Maximum atomic spin moment and maximum gap near the Fermi level in point defects in crystals that contain oxygen

Calculated with PBEsol in VASP: maximum atomic spin moment and maximum gap near the Fermi level of 9 point defects in crystals that contain oxygen.

\begin{tabular}{lrrrr}
\hline
crystal & crystal structure & defect & max. spin moment of an atom (μB) & max. gap near the Fermi level (eV) \\
\hline
Mn3WO6 & R-3 & Ta-doped, cell of 40 atoms & 4.317 & 0.3 \\
Cs2PbO3 & Cmcm & 5.56\% N & 0.596 & 0.4 \\
ZnCoO3 & R-3 & Ga-doped, cell of 40 atoms & 0.650 & 0.5 \\
TiSnO4 & Pmn2\_1 & Sn vacancy, cell of 23 atoms & 0.547 & 1.9 \\
Zr2HfTiO8 & I-4 & Sb-doped, cell of 48 atoms & 0.237 & 2.2 \\
Al3GaO6 & R3 & 8.33\% Sn & 0.312 & 3.2 \\
Li8ZrO6 & R-3 & 8.33\% N & 0.502 & 3.4 \\
NbGaO4 & C2/m & Sn-doped, cell of 36 atoms & 0.269 & 3.5 \\
CsPH2O4 & P2\_1/m & H vacancy (1-fold site), cell of 31 atoms & 0.462 & 4.9 \\
\hline
\end{tabular}

4.317 μB for Ta-doped Mn3WO6 is the largest maximum atomic spin moment listed. The smallest is 0.237 μB, for Sb-doped Zr2HfTiO8. As a rule, where the maximum gap near the Fermi level is larger, the maximum atomic spin moment is smaller. Against the trend, the H vacancy in CsPH2O4 has a larger maximum gap near the Fermi level than Sb-doped Zr2HfTiO8, 4.9 eV against 2.2 eV, and a maximum atomic spin moment that is larger, 0.462 μB against 0.237 μB.